A table of surface energy, ionisation energy and minimum direct gap for films that contain sulfur

For 6 films that contain sulfur, the surface energy, ionisation energy and minimum direct gap given below were calculated with r2SCAN in GPAW.

| crystal | crystal structure | film | surface energy (J/m²) | ionisation energy (eV) | minimum direct gap (eV) |
|---|---|---|---|---|---|
| AgGaS2(110) | I-42d | 10.0 Å | 0.5 | 6.2 | 2.134 |
| LiCuS(11-20) | P6_3/mmc | 7.8 Å | 0.5 | 5.5 | 2.577 |
| OsS2(001) | Pa-3 | 11.2 Å | 1.5 | 5.1 | 0.692 |
| Sn3TeSeS(11-20) | P3m1 | 4.2 Å | 0.1 | 4.9 | 1.539 |
| RbYS2(11-20) | R-3m | 8.2 Å | 0.7 | 4.7 | 2.875 |
| Cs2S3(100) | Cmc2_1 | 15.1 Å | 0.2 | 4.3 | 1.736 |

Across the table, the surface energy varies without evident dependence on the minimum direct gap. Among these crystals, the minimum direct gap is largest for RbYS2(11-20) (2.875 eV) and smallest for OsS2(001) (0.692 eV).